## Results for crystals that contain zirconium: formation energy, maximum zone-centre phonon frequency without LO shift, volume per atom and shear modulus

The table below lists the formation energy, maximum zone-centre phonon frequency without LO shift, volume per atom and shear modulus of 6 crystals that contain zirconium, calculated with PET-OMat-S in UPET.

```
crystal     structure  formation energy (eV/atom)  max. phonon at Γ, no LO shift (cm⁻¹)  volume per atom (Å³)  shear modulus (GPa)
ZrWB4           P-6m2                      -0.472                                   879                  10.1                  192
ZrTi2CrC4        C2/m                      -0.541                                   707                  10.5                  146
ZrHf4C2N3        Imm2                      -1.538                                   595                  12.1                  162
Zr3Al2W3C4      P-3m1                      -0.433                                   663                  14.0                  109
ZrTi2VSi4        Cmmm                      -0.470                                   387                  15.2                   33
Zr3W2Si3     P6_3/mcm                      -0.632                                   381                  17.1                   88
```

If the crystals are compared in pairs, the one with the larger volume per atom usually has the lower maximum zone-centre phonon frequency without LO shift. Zr3Al2W3C4 and ZrHf4C2N3 go against this tendency. The volume per atom is larger for Zr3Al2W3C4 (14.0 Å³) than for ZrHf4C2N3 (12.1 Å³), whereas the maximum zone-centre phonon frequency without LO shift of Zr3Al2W3C4, 663 cm⁻¹, is higher than that of ZrHf4C2N3, 595 cm⁻¹. Zr3W2Si3 has the largest volume per atom in the table, at 17.1 Å³, whereas the smallest volume per atom belongs to ZrWB4, at 10.1 Å³.